The table below lists distance to the site's neighbours, maximum gap near the Fermi level and change in volume per atom for 8 point defects in crystals that contain phosphorus, calculated with PBEsol in GPAW.

```
crystal      crystal structure                                                                defect  mean distance to neighbours (Å)  max. gap near the Fermi level (eV)  change in volume (%)
Al2InAsP2                 Imm2                                            Cd-doped, cell of 30 atoms                             2.57                                 0.9                -0.350
Al3SbAsP                  P3m1  Te-doped, +2.4% biaxial strain in the (0001) plane, cell of 24 atoms                             2.71                                 0.8                -0.738
AlInP2                    P3m1                                                              16.7% Zn                             2.39                                 0.3                -0.504
Al2In3As2P3                 Cm                                                              11.1% Si                             2.53                                 0.9                 0.480
BP                        Imm2   Sn-doped, −1.2% biaxial strain in the (110) plane, cell of 32 atoms                             2.17                                 0.5                 1.256
Al4In2As3P3                 Cm                                                              11.1% Si                             2.50                                 1.1                 0.498
Ba2PCl                    R-3m                                                                 25% O                             3.17                                 1.0                -3.688
B5As2P3                   Imm2                                                               6.67% S                             2.00                                 0.8                -0.102
```

The largest change in volume per atom in the table is that of Sn-doped BP, at 1.256 %, and the smallest is that of Ba2PCl with 25% O, at -3.688 %. In general, the change in volume per atom is smaller where the distance to the site's neighbours is larger. Al2In3As2P3 with 11.1% Si and AlInP2 with 16.7% Zn do not follow the tendency. The distance to the site's neighbours is 2.53 Å for Al2In3As2P3 with 11.1% Si and 2.39 Å for AlInP2 with 16.7% Zn, so larger for Al2In3As2P3 with 11.1% Si, while the change in volume per atom of Al2In3As2P3 with 11.1% Si (0.480 %) is larger than that of AlInP2 with 16.7% Zn (-0.504 %).